### Lattice parameter c, band gap, shear modulus and volume per atom for crystals of space group C222_1

The data cover 8 crystals of space group C222_1. Their lattice parameter c, band gap, shear modulus and volume per atom were computed in the unnamed code at the r2SCAN level.

| crystal | c (Å) | band gap (eV) | shear modulus (GPa) | volume per atom (Å³) |
|---|---|---|---|---|
| AlIn2Sb3 | 6.422 | 0.668 | 25.6 | 33.1 |
| SiO2 | 8.210 | 6.330 | 27.6 | 14.9 |
| AlGa2Sb3 | 6.149 | 0.872 | 33.9 | 29.1 |
| AlGaInAs3 | 5.806 | 1.056 | 39.0 | 24.6 |
| Ga2CuPSeS | 5.421 | 0.711 | 41.0 | 20.2 |
| NaLiAl2O4 | 6.671 | 4.860 | 46.1 | 11.5 |
| AlB2Sb3 | 5.566 | 0.520 | 58.7 | 21.6 |
| SiCO4 | 6.185 | 7.418 | 70.5 | 10.1 |

As a rule, a larger volume per atom comes with a lower shear modulus. The trend is clear but not strict. AlGaInAs3 and SiO2 form an exception. The volume per atom of AlGaInAs3 is 24.6 Å³, against 14.9 Å³ for SiO2. The shear modulus of AlGaInAs3 is 39.0 GPa, which is higher than the 27.6 GPa of SiO2. The shear modulus ranges from 25.6 GPa for AlIn2Sb3 to 70.5 GPa for SiCO4.